# Calculated volume per atom and band gap of crystals that contain sulfur

The table lists the volume per atom and band gap of 13 crystals that contain sulfur, calculated with PBE in the unnamed code. Calculations with PBE tend to give band gaps smaller than experiment. Volumes from PBE are usually slightly overestimated, so the densities are slightly underestimated.

```
crystal	structure	volume per atom (Å³)	band gap (eV)
LiCuS	P4_2/mmc	14.62	0.3
RuS2	Pnnm	15.55	0.7
ZrSeS	R3m	25.37	0.2
Sr4NbSbS8	C2/m	26.57	0.0
LiHf4CuS8	F-43m	20.34	0.0
MgAl2S4	spinel	19.19	2.5
Mg2ZnCd4S7	R-3m	19.34	0.5
La2TiAlS6	P4/mmm	20.77	0.0
Ta3S4	C2/m	17.51	0.0
ZrSiS	P4/nmm	17.15	0.0
ZrS	WC type	17.89	0.0
Ag8S3O	F-43m	24.73	1.1
CdSnTeS	R3m	26.85	0.0
```

No correlation between volume per atom and band gap can be identified from these values. Among the listed crystals, volume per atom is largest for CdSnTeS (26.85 Å³) and smallest for LiCuS (14.62 Å³).